This section reports calculated elastic constant C33, lattice parameter c, density and Poisson's ratio for 9 crystals of the NiAs type. All values come from MACE-MPA-0 calculations carried out in MACE 0.3.16.

| crystal | C33 (GPa) | c (Å) | density (g/cm³) | Poisson's ratio |
|---|---|---|---|---|
| PtBi | 188.9 | 5.5877 | 14.200 | 0.38 |
| PtSb | 224.3 | 5.5536 | 12.254 | 0.38 |
| NiPd | 316.9 | 8.4825 | 10.237 | 0.32 |
| NiTe | 137.8 | 5.3475 | 8.254 | 0.33 |
| NbSe | 271.6 | 7.1496 | 8.123 | 0.28 |
| AlRu | 276.4 | 7.7585 | 7.619 | 0.32 |
| MgTe | 100.0 | 6.8621 | 4.740 | 0.30 |
| AlAs | 148.6 | 6.1609 | 4.561 | 0.31 |
| TiAl | 247.9 | 9.2083 | 3.778 | 0.31 |

In terms of density, PtBi (14.200 g/cm³) and TiAl (3.778 g/cm³) mark the two ends of the range. Crystals with a higher density tend, on the whole, to have a higher Poisson's ratio as well. One departure from the trend involves NbSe and AlAs. The density is 8.123 g/cm³ for NbSe and 4.561 g/cm³ for AlAs, whereas the Poisson's ratio is 0.28 and 0.31 respectively, so the Poisson's ratio of NbSe is lower despite its higher density. Among the crystals that contain aluminium, 3 in all, the mean density comes to 5.319 g/cm³, whereas the other entries give a mean of 9.635 g/cm³.